The minimum optical phonon frequency, maximum zone-centre phonon frequency without LO shift and mean nearest-neighbour distance tabulated here were calculated for 9 crystals that contain niobium. The calculations used SevenNet-0 and were run in SevenNet 0.13.0. Unlike the other columns, the mean atomic mass is taken from the formula rather than from the calculations.

| crystal | min. optical phonon at Γ (cm⁻¹) | max. phonon at Γ, no LO shift (cm⁻¹) | mean nearest-neighbour distance (Å) | mean atomic mass (u) |
|---|---|---|---|---|
| Ti2Nb2Co5Ni (P4/mmm) | 50.5 | 222 | 2.52 | 63 |
| Nb2Fe3Mo (R-3m) | 86.4 | 298 | 2.59 | 75 |
| Nb4SiCN2 (C2/m) | 97.2 | 576 | 2.21 | 55 |
| HfNbO4 (I4_1/a) | 41.1 | 635 | 2.02 | 56 |
| NbWO5 (Pmmm) | −168.5 | 650 | 1.96 | 51 |
| K3TaNb2O9 (P4/mmm) | −192.2 | 779 | 2.19 | 42 |
| Li2NbSbO6 (Amm2) | 51.1 | 858 | 1.92 | 32 |
| Na2NbVO6 (Fm-3m) | −222.6 | 859 | 2.08 | 29 |
| ZrNbSi2O8 (I-4m2) | 125.7 | 926 | 1.73 | 31 |

Crystals with a higher maximum zone-centre phonon frequency without LO shift tend, on the whole, to have a smaller mean nearest-neighbour distance. An exception is K3TaNb2O9 compared with HfNbO4: although the maximum zone-centre phonon frequency without LO shift of K3TaNb2O9 is higher (779 cm⁻¹ against 635 cm⁻¹), its mean nearest-neighbour distance is larger (2.19 Å against 2.02 Å).

Likewise, Na2NbVO6 has a higher maximum zone-centre phonon frequency without LO shift than NbWO5 (859 cm⁻¹ and 650 cm⁻¹ respectively), whereas its mean nearest-neighbour distance, at 2.08 Å, is larger than that of NbWO5, at 1.96 Å. At 2.59 Å, the mean nearest-neighbour distance of Nb2Fe3Mo exceeds that of every other entry, and at 1.73 Å, the mean nearest-neighbour distance of ZrNbSi2O8 is below all the rest. Where the table shows a negative frequency, the mode is in fact imaginary. This means the structure in question is not stable in its present form.